**Table of densities, crystals of space group Pm-3n**

Set: 10 crystals of space group Pm-3n. Quantities: densities. Source: r2SCAN calculations in the unnamed plane-wave code. Mean atomic mass is a property of the formula, not an output of the calculations.

```
crystal  density (g/cm³)  mean atomic mass (u)
Pt                 20.43                 195.1
Ta                 16.24                 180.9
Sn                  7.03                 118.7
Nb3Sn               8.84                  99.4
Ti3Pt               8.87                  84.7
VGe3                6.84                  67.2
Na                  1.01                  23.0
C                   2.69                  12.0
B                   2.96                  10.8
Li                  0.55                   6.9
```

The density is highest for Pt and lowest for Li. The two values are 20.43 g/cm³ and 0.55 g/cm³. In most cases, where the mean atomic mass is higher, the density is higher. Sn goes against this. Its mean atomic mass is higher than that of Ti3Pt (118.7 u against 84.7 u). Yet its density is lower (7.03 g/cm³ against 8.87 g/cm³). Sn has a higher mean atomic mass than Ti3Pt. Its volume per atom is larger, 28.04 Å³ against 15.86 Å³. Since density is mass over volume per atom, Sn ends up less dense.